We used MACE 0.3.16 with MACE-MPA-0+D3(BJ) to calculate the volume per atom and density of 14 crystals of three elements. The table shows the values. Unlike the other columns, the mean atomic mass comes from the formula, not from the calculations.

| crystal | volume per atom (Å³) | density (g/cm³) | mean atomic mass (u) |
|---|---|---|---|
| ScAl5N6 (R32) | 10.2 | 3.6 | 22 |
| AlBP2 (P-4m2) | 15.1 | 2.7 | 25 |
| MgZnO2 (Pmn2_1) | 12.0 | 4.2 | 30 |
| SnSiO4 (Imm2) | 20.5 | 2.8 | 35 |
| Sc5InN6 (C2/m) | 11.4 | 5.1 | 35 |
| LiInO2 (P4_12_12) | 13.6 | 4.7 | 38 |
| YNbO4 (I-4m2) | 15.1 | 4.5 | 41 |
| CsCaF3 (cubic perovskite) | 19.0 | 4.0 | 46 |
| LuNbO4 (P-4m2) | 11.1 | 8.3 | 55 |
| Na2PbO2 (P2_12_12_1) | 16.4 | 5.8 | 57 |
| In4PN3 (P-43m) | 17.6 | 6.3 | 67 |
| Tl3BiCl6 (Fm-3m) | 36.5 | 4.7 | 103 |
| W2Se3S (P2_1/m) | 20.0 | 8.8 | 106 |
| Hf2TeSe3 (Pm) | 25.7 | 7.8 | 120 |

In general, a higher mean atomic mass goes with a larger volume per atom, with some exceptions. An exception is LuNbO4. Its mean atomic mass is higher than that of AlBP2 (55 u against 25 u), but its volume per atom is smaller: 11.1 Å³ against 15.1 Å³. Of all entries, Tl3BiCl6 has the largest volume per atom (36.5 Å³). ScAl5N6 has the smallest (10.2 Å³).